The 10 crystals with the zinc-blende structure in the table come with their bulk modulus, longitudinal speed of sound, shear modulus and Poisson's ratio. These are PET-OMAD-S results from UPET.

\begin{tabular}{lrrrr}
\hline
crystal & bulk modulus (GPa) & longitudinal speed of sound (km/s) & shear modulus (GPa) & Poisson's ratio \\
\hline
AgI & 32.2 & 2.582 & 4.7 & 0.4304 \\
BaO & 50.0 & 3.303 & 3.0 & 0.4705 \\
CuI & 48.8 & 3.398 & 15.2 & 0.3588 \\
MgSe & 44.2 & 4.242 & 11.1 & 0.3845 \\
AlSb & 47.5 & 4.521 & 29.4 & 0.2437 \\
GaAs & 63.7 & 4.637 & 37.5 & 0.2537 \\
ZnS & 75.8 & 5.341 & 33.3 & 0.3085 \\
AlAs & 67.4 & 5.612 & 36.5 & 0.2705 \\
GaN & 179.3 & 7.159 & 100.0 & 0.2649 \\
GeC & 177.3 & 7.869 & 141.6 & 0.1848 \\
\hline
\end{tabular}

The highest bulk modulus in the table belongs to GaN, at 179.3 GPa. The lowest belongs to AgI, at 32.2 GPa. In this table, bulk modulus and longitudinal speed of sound tend to rise together. BaO breaks the pattern when set beside MgSe. Its bulk modulus is higher (50.0 GPa against 44.2 GPa). Its longitudinal speed of sound, however, is lower (3.303 km/s against 4.242 km/s).